For 9 crystals of space group P3m1, the table gives the mean nearest-neighbour distance and Poisson's ratio as calculated with PBE+D3(BJ) in VASP.

| crystal | mean nearest-neighbour distance (Å) | Poisson's ratio |
|---|---|---|
| TiSnSeS3 | 2.52 | 0.2327 |
| Ga4Se3S | 2.44 | 0.2464 |
| Mo2SeS3 | 2.42 | 0.2055 |
| Hf3SeS5 | 2.55 | 0.2116 |
| Al4Se3S | 2.42 | 0.2484 |
| CuAsPCl | 2.46 | 0.3336 |
| TiSnSe4 | 2.64 | 0.2696 |
| In4Se3S | 2.63 | 0.2705 |
| HfTaSe3S | 2.59 | 0.2026 |

The mean nearest-neighbour distance does not follow the Poisson's ratio in any clear way across these crystals. In the series Al4Se3S 0.2484, Ga4Se3S 0.2464, In4Se3S 0.2705, one element moves down a group, but the Poisson's ratio neither rises nor falls all the way. The Poisson's ratio is highest for CuAsPCl and lowest for HfTaSe3S: 0.3336 against 0.2026.